The table below lists the density of states near the Fermi level, distance to the site's neighbours and substitution energy of 10 gold-doped crystals, which I calculated with r2SCAN in the unnamed plane-wave code.

| crystal | crystal structure | defect | DOS within 0.4 eV of the Fermi level (states/eV per atom) | mean distance to neighbours (Å) | substitution energy (eV) |
|---|---|---|---|---|---|
| Ti | hcp | Au-doped, cell of 36 atoms | 1.149 | 2.902 | -0.81 |
| HgPt5P | P4/mmm | Au-doped, cell of 28 atoms | 0.373 | 2.900 | 0.07 |
| PtMo3 | Pm-3n | Au-doped, cell of 32 atoms | 0.953 | 2.805 | 1.12 |
| VIr3 | I4/mmm | Au-doped, cell of 32 atoms | 0.718 | 2.763 | 1.20 |
| PdSe2 | Pa-3 | Au-doped, cell of 24 atoms | 0.541 | 2.730 | 1.03 |
| Ni2Ge | P6_3/mmc | Au-doped, cell of 36 atoms | 0.543 | 2.681 | 1.16 |
| Al6CuIrMo | I4mm | Au-doped, cell of 36 atoms | 0.425 | 2.610 | -0.77 |
| Co3NiSi8 | Cmmm | Au-doped, cell of 24 atoms | 0.184 | 2.492 | 2.26 |
| Cd5HgO6 | C2/m | Au-doped, cell of 36 atoms | 0.082 | 2.289 | 3.32 |
| SrCu2O3 | Cmmm | Au-doped, cell of 36 atoms | 0.292 | 2.034 | 1.72 |

Crystals with a larger distance to the site's neighbours tend to have a lower substitution energy, although the trend is not without exceptions. For Au-doped PtMo3 and Au-doped Al6CuIrMo, the trend is reversed: Au-doped PtMo3 has the larger distance to the site's neighbours of the two (2.805 Å and 2.610 Å), but the substitution energy of Au-doped PtMo3 (1.12 eV) is higher than that of Au-doped Al6CuIrMo (-0.77 eV). Au-doped Cd5HgO6 has the highest substitution energy in the table, at 3.32 eV, while the lowest substitution energy, -0.81 eV, belongs to Au-doped Ti. The defect energies are for neutral defects, taking the pure elements as the source and sink of exchanged atoms.